Crystals that contain germanium: elastic constant C12, maximum zone-centre phonon frequency without LO shift and elastic constant C33

Here are elastic constant C12, maximum zone-centre phonon frequency without LO shift and elastic constant C33 for 10 crystals that contain germanium. All values come from PBE calculations run in the unnamed code.

| crystal | structure | C12 (GPa) | max. phonon at Γ, no LO shift (cm⁻¹) | C33 (GPa) |
|---|---|---|---|---|
| Si14GePb | P-42m | 51.6 | 476.84 | 135.96 |
| Si3Ge3N8 | P-6 | 158.0 | 958.42 | 450.58 |
| Li6WGeS8 | P-42m | 2.9 | 472.74 | 19.49 |
| Y5Si3Ge | P6_3/mcm | 65.3 | 254.13 | 103.78 |
| CdAg2GeSe4 | I-42m | 40.7 | 248.68 | 59.18 |
| Ge2B13 | R-3m | 116.9 | 928.87 | 311.57 |
| Si4GeSn | P3m1 | 36.7 | 457.48 | 153.80 |
| Ca2MgGe2Pb | P-4m2 | 41.8 | 226.06 | 70.87 |
| Cs4TiGeCl12 | R-3m | 5.8 | 340.49 | 15.37 |
| SiGe11 | P3m1 | 32.6 | 370.19 | 147.52 |

In most cases the crystal with the higher elastic constant C33 also has the higher elastic constant C12. Si4GeSn and Y5Si3Ge don't fit this. The elastic constant C33 of Si4GeSn is higher (153.80 GPa vs. 103.78 GPa), but its elastic constant C12 of 36.7 GPa is lower than the 65.3 GPa of Y5Si3Ge.

Same story for SiGe11 versus Ca2MgGe2Pb. The elastic constant C33 of SiGe11 is higher, 147.52 GPa compared with 70.87 GPa, but its elastic constant C12 is lower, at 32.6 GPa against 41.8 GPa for Ca2MgGe2Pb. Of all crystals in the table, Si3Ge3N8 has the highest elastic constant C33 (450.58 GPa) and Cs4TiGeCl12 the lowest elastic constant C33 (15.37 GPa).